The table lists the shear modulus, volume per atom and longitudinal speed of sound of 10 crystals that contain barium. All values were calculated with MACE-MPA-0+D3(BJ) in MACE 0.3.16.

```
crystal,shear modulus (GPa),volume per atom (Å³),longitudinal speed of sound (km/s)
Ba2Cu2O3 (C2/m),14.1,21.16,3.6
BaCaO4 (P2_1/c),29.8,15.39,5.4
Ba3SrO8 (Immm),32.0,16.50,4.9
BaHfP2O8 (P-3m1),38.8,15.25,5.1
Ba2TaBiO6 (C2/m),41.7,16.03,4.9
Ba2GdSbO6 (Fm-3m),74.3,15.44,5.7
BaSrZrTiO6 (I-4),80.8,13.54,6.9
Ba2ZrSnO6 (P4/mmm),86.3,14.78,6.3
Ba4Hf2TiSnO12 (I4/mmm),98.7,14.10,6.2
BaTi2PbO6 (Fm-3m),100.6,12.60,6.6
```

The shear modulus ranges from 14.1 GPa for Ba2Cu2O3 to 100.6 GPa for BaTi2PbO6. Sort the crystals by volume per atom. The shear modulus then mostly falls. So a larger volume per atom tends to mean a lower shear modulus. Not every pair follows the trend. Take Ba2TaBiO6 and BaCaO4, with a volume per atom of 16.03 Å³ and 15.39 Å³. The shear modulus values are 41.7 GPa and 29.8 GPa. So the shear modulus of Ba2TaBiO6 is higher, against the trend. Now group the crystals. Those that contain titanium number 3. Their shear modulus averages 93.4 GPa, against 45.3 GPa for the others.